Calculated ionisation energy and band gap of films that contain selenium

We calculate the ionisation energy and band gap of 10 films that contain selenium with RPBE, using SIESTA 5.4.2, and collect the results in the table below. Before these calculations, another method, PBE, relaxed the structures.

```
crystal               crystal structure    film  ionisation energy (eV)  band gap (eV)
CaSe(001)                     rock salt  17.9 Å                    4.59            2.4
GaCuSe2(110)                      I-42d   8.0 Å                    5.06            1.2
MgCdSe2(10-10)                   P6_3mc   3.7 Å                    5.74            2.5
Mg2Cd2TeSe3(11-20)                 P3m1   4.4 Å                    5.94            2.8
GaCuTeSe(010)                        Cc   4.2 Å                    5.02            1.6
AlCuSe2(110)                      I-42d   8.0 Å                    5.13            1.5
Cd5Se4S(11-20)                      R3m   4.3 Å                    5.77            2.2
Zn5Se2S3(11-20)                     R3m   5.9 Å                    6.01            2.8
Cd2HgSeS2(11-20)                   P3m1   4.3 Å                    5.57            2.1
Mg3Cd3Te2SeS3(10-10)               P31m  19.5 Å                    5.70            1.8
```

The mean band gap is 1.4 eV for the 3 crystals that contain copper and 2.4 eV for the rest. In general, a larger band gap goes with a higher ionisation energy in this table. CaSe(001) does not fit this tendency: its band gap is larger than that of AlCuSe2(110) (2.4 eV against 1.5 eV), yet its ionisation energy is lower, 4.59 eV against 5.13 eV.